**Notes on crystals of space group I-42d that contain arsenic: lattice parameter c and volume per atom**

We look at 9 crystals of space group I-42d that contain arsenic in this table. The lattice parameter c and volume per atom were calculated with PBE, using VASP 6.6.1.

| crystal | c (Å) | volume per atom (Å³) |
|---|---|---|
| BeSiAs2 | 10.74 | 19.358 |
| BeGeAs2 | 10.96 | 20.326 |
| ZnSiAs2 | 11.06 | 22.255 |
| MgSiAs2 | 10.82 | 24.081 |
| CdSiAs2 | 11.10 | 24.785 |
| MgGeAs2 | 11.28 | 25.541 |
| ZnSnAs2 | 11.93 | 26.329 |
| CdGeAs2 | 11.52 | 26.430 |
| CdSnAs2 | 12.20 | 29.467 |

In most cases a larger volume per atom goes with a larger lattice parameter c. Take MgSiAs2 and BeGeAs2. The volume per atom of MgSiAs2 is larger, 24.081 Å³ against 20.326 Å³. But its lattice parameter c is smaller, 10.82 Å against 10.96 Å. The mean volume per atom is 26.894 Å³ for the 3 crystals that contain cadmium. It is 22.982 Å³ for all the others.